**The density of states near the Fermi level and substitution energy of aluminium-doped crystals**

The table below gives the density of states near the Fermi level and substitution energy of 12 aluminium-doped crystals. All values come from PBE calculations carried out in VASP.

<table>
<tr><th>crystal</th><th>crystal structure</th><th>defect</th><th>DOS within 0.4 eV of the Fermi level (states/eV per atom)</th><th>substitution energy (eV)</th></tr>
<tr><td>NiRu</td><td>R-3m</td><td>Al-doped, cell of 32 atoms</td><td>1.429</td><td>-1.44</td></tr>
<tr><td>Ti2CdPb</td><td>Pmmm</td><td>Al-doped, cell of 32 atoms</td><td>0.915</td><td>-0.53</td></tr>
<tr><td>MgTiSnTe4</td><td>–</td><td>Al-doped, sheet, cell of 28 atoms</td><td>0.529</td><td>0.16</td></tr>
<tr><td>In</td><td>hcp</td><td>Al-doped, cell of 36 atoms</td><td>0.486</td><td>0.52</td></tr>
<tr><td>Zr3Cu4Si2</td><td>P-62m</td><td>Al-doped, cell of 27 atoms</td><td>0.432</td><td>1.10</td></tr>
<tr><td>TiSi2</td><td>Fddd</td><td>Al-doped, +1% biaxial strain in the (001) plane, cell of 36 atoms</td><td>0.398</td><td>0.40</td></tr>
<tr><td>NiSbS</td><td>P2_13</td><td>Al-doped, cell of 24 atoms</td><td>0.390</td><td>0.12</td></tr>
<tr><td>CoPtSi4</td><td>R-3m</td><td>Al-doped, cell of 24 atoms</td><td>0.306</td><td>3.18</td></tr>
<tr><td>WGe2</td><td>I4/mmm</td><td>Al-doped, cell of 27 atoms</td><td>0.287</td><td>-0.65</td></tr>
<tr><td>Be2B</td><td>antifluorite</td><td>Al-doped, cell of 48 atoms</td><td>0.256</td><td>-0.03</td></tr>
<tr><td>Si3Sn</td><td>C2/m</td><td>Al-doped, cell of 32 atoms</td><td>0.149</td><td>-0.51</td></tr>
<tr><td>SiGe2Sn3</td><td>P3m1</td><td>Al-doped, cell of 24 atoms</td><td>0.140</td><td>0.10</td></tr>
</table>

Among these crystals, Al-doped NiRu has the highest density of states near the Fermi level, 1.429 states/eV per atom, and Al-doped SiGe2Sn3 the lowest, 0.140 states/eV per atom. Knowing the density of states near the Fermi level of a crystal in this table tells little about its substitution energy. The 5 crystals that contain silicon have a mean density of states near the Fermi level of 0.285 states/eV per atom, the others one of 0.613 states/eV per atom. The defect energies refer to neutral defects, with atoms exchanged against the pure elements.